### Maximum gap near the Fermi level and change in volume per atom for point defects in crystals that contain oxygen

The table lists the maximum gap near the Fermi level and change in volume per atom of 17 point defects in crystals that contain oxygen, calculated with r2SCAN in the unnamed plane-wave code.

\begin{tabular}{lrrrr}
\hline
crystal & crystal structure & defect & max. gap near the Fermi level (eV) & change in volume (\%) \\
\hline
Na2H6SeSO10 & P1 & Hg-doped, cell of 40 atoms & 2.28 & 4.72 \\
Mg2SiO4 & P-3m1 & 25\% Na & 5.57 & 4.28 \\
SiO2 & P4\_12\_12 & Pd-doped, cell of 24 atoms & 2.21 & 3.95 \\
BiVO4 & I4\_1/a & 3.12\% S & 1.96 & 3.88 \\
Ba2LaRuO6 & R-3 & Cl-doped, cell of 30 atoms & 0.73 & 3.35 \\
SnO2 & P4\_2/mnm & Cl-doped, cell of 48 atoms & 1.42 & 3.24 \\
Mg2BiAsO6 & Cmcm & 4.17\% P & 1.65 & 3.16 \\
Na2SO4 & Fddd & F-doped, cell of 28 atoms & 3.03 & 3.02 \\
Sr3Ti2O7 & I4/mmm & S-doped, cell of 48 atoms & 1.89 & 2.70 \\
MgZnO2 & P-4m2 & Ag-doped, cell of 32 atoms & 1.43 & 1.63 \\
La2Ti2O7 & Cmc2\_1 & Nb-doped, cell of 44 atoms & 2.96 & 0.84 \\
MgCdSn2O6 & R3 & Ta-doped, cell of 40 atoms & 2.52 & 0.66 \\
ThO2 & fluorite & N-doped, cell of 24 atoms & 4.14 & 0.48 \\
Mg4NiO5 & C2/m & Fe-doped, cell of 50 atoms & 1.51 & 0.47 \\
ScB3O6 & C2 & Mg-doped, cell of 40 atoms & 5.07 & 0.36 \\
MgZn6CdO8 & Cm & 5.56\% Al & 1.33 & -0.11 \\
MgO & rock salt & Ni-doped, cell of 54 atoms & 3.37 & -0.14 \\
\hline
\end{tabular}

Change in volume per atom: maximum 4.72 % (Hg-doped Na2H6SeSO10), minimum -0.14 % (Ni-doped MgO). No clear link between maximum gap near the Fermi level and change in volume per atom is visible here.